### Results for crystals of space group I-4m2: degree of spin polarisation near the Fermi level, density of states near the Fermi level and net spin moment per atom

Using Quantum ESPRESSO 7.5 at the PBE level, the degree of spin polarisation near the Fermi level, density of states near the Fermi level and net spin moment per atom were computed for 7 crystals of space group I-4m2, and the table below reports them. These calculations start from structures relaxed in a preceding step with PBEsol.

```
crystal    degree of spin polarisation (%)  DOS within 0.2 eV of the Fermi level (states/eV per atom)  net moment per atom (μB)
ZrVCoSi2                              6.79                                                      0.693                       0.4
NbMnC                                24.05                                                      0.625                       0.7
CoNiPt2                              59.52                                                      1.145                       0.8
Li2FeCuO4                            17.46                                                      0.514                       0.5
ZrVIrSi2                             44.39                                                      0.609                       0.4
CoCuPt2                              53.66                                                      0.975                       0.6
Cd2Co3O5                             63.90                                                      0.619                       0.9
```

Among all entries, Cd2Co3O5 shows the highest degree of spin polarisation near the Fermi level and ZrVCoSi2 the lowest degree of spin polarisation near the Fermi level, with values of 63.90 % and 6.79 % respectively. Comparing the columns shows that a larger net spin moment per atom mostly accompanies a higher degree of spin polarisation near the Fermi level, even if the pattern has exceptions. Not every pair fits the tendency. The degree of spin polarisation near the Fermi level of ZrVIrSi2 (44.39 %) is higher than that of Li2FeCuO4 (17.46 %), but the net spin moment per atom of ZrVIrSi2, 0.4 μB, is smaller than the 0.5 μB found for Li2FeCuO4.